The following table gives calculated density, elastic constant C44, longitudinal speed of sound and elastic constant C13 for 14 crystals of space group P4/m. The calculations used MACE-MPA-0 and were carried out with MACE 0.3.16.

```
crystal    density (g/cm³)  C44 (GPa)  longitudinal speed of sound (km/s)  C13 (GPa)
Fe5CuRh4              9.30     109.04                                5.17     176.25
Fe5NiRh4              9.33     108.08                                5.29     178.50
Sr2HfPbO6             7.47      76.25                                5.59      86.00
HfCd2SnO6             7.98      63.99                                5.81     113.43
Li2BiSbO6             5.88      46.83                                5.85      48.62
Li2VBiO6              5.24      43.36                                6.10      47.22
Sr2NbSnO6             5.83      67.02                                6.12      78.54
Sr2HfNbO6             6.54      69.85                                6.28      96.23
Sr2ZrHfO6             6.33      89.05                                6.57      92.97
Li2TaSbO6             5.90      76.85                                6.85      56.42
Sr2HfTiO6             6.31      99.39                                6.86     104.76
Li2TaNbO6             5.43      65.66                                6.97      57.44
Li2TaAsO6             5.71      86.17                                7.19      59.28
LaNdB4C4              5.55      67.45                                7.75      83.13
```

Fe5NiRh4 shows the highest density in the set, 9.33 g/cm³, while Li2VBiO6 shows the lowest, 5.24 g/cm³. Crystals with a higher elastic constant C13 tend to have a higher density as well, although the relation is not strict.

The tendency does not hold for LaNdB4C4 and Li2TaSbO6. Although the elastic constant C13 of LaNdB4C4 is higher (83.13 GPa compared with 56.42 GPa), its density, 5.55 g/cm³, is lower than that of Li2TaSbO6, 5.90 g/cm³. The mean density is 6.24 g/cm³ for the 11 crystals that contain oxygen and 8.06 g/cm³ for the rest of the table.